### Crystals that contain cadmium: Debye temperature, density, elastic constant C12 and Poisson's ratio

I calculated the Debye temperature, density, elastic constant C12 and Poisson's ratio of 13 crystals that contain cadmium with Stillinger-Weber in LAMMPS 22 Jul 2025, and the table below lists the results. Whether all of these crystals can be made is not something these calculations show. Some of them have only been proposed on paper.

| crystal | structure | elastic Debye temperature (K) | density (g/cm³) | C12 (GPa) | Poisson's ratio |
|---|---|---|---|---|---|
| Cd5Se2S3 | I-4m2 | 296.40 | 5.223 | 26.47 | 0.24 |
| ZnCdTe2 | P-4m2 | 196.62 | 5.788 | 28.26 | 0.32 |
| Cd2HgSeS2 | I-4m2 | 256.71 | 6.087 | 31.78 | 0.28 |
| Cd4TeSe3 | P3m1 | 231.84 | 5.795 | 32.15 | 0.27 |
| Cd3Hg3Te5Se | P3m1 | 167.79 | 6.994 | 32.73 | 0.32 |
| Zn2CdHgTe4 | I-4 | 181.21 | 6.390 | 35.90 | 0.33 |
| Zn3Cd2Te4Se | R3m | 210.69 | 5.727 | 36.01 | 0.31 |
| ZnCdTe2 | R3m | 198.90 | 5.795 | 36.69 | 0.32 |
| HgCdSe2 | P6_3mc | 205.46 | 7.004 | 37.03 | 0.30 |
| Cd3Hg2Se3S2 | R3m | 233.06 | 6.478 | 38.12 | 0.29 |
| ZnCd3SeS3 | P3m1 | 324.27 | 4.931 | 38.41 | 0.24 |
| ZnCd2Se3 | P3m1 | 259.17 | 5.634 | 39.79 | 0.28 |
| ZnCd2HgSe4 | P3m1 | 229.12 | 6.337 | 40.45 | 0.30 |

In this set the elastic constant C12 is lowest for Cd5Se2S3 (26.47 GPa) and highest for ZnCd2HgSe4 (40.45 GPa). I see no clear relation between the elastic constant C12 and the Debye temperature in this table. The elastic constant C12 hardly differs between Cd3Hg2Se3S2 (38.12 GPa) and ZnCd3SeS3 (38.41 GPa), while the Debye temperature does, 233.06 K against 324.27 K.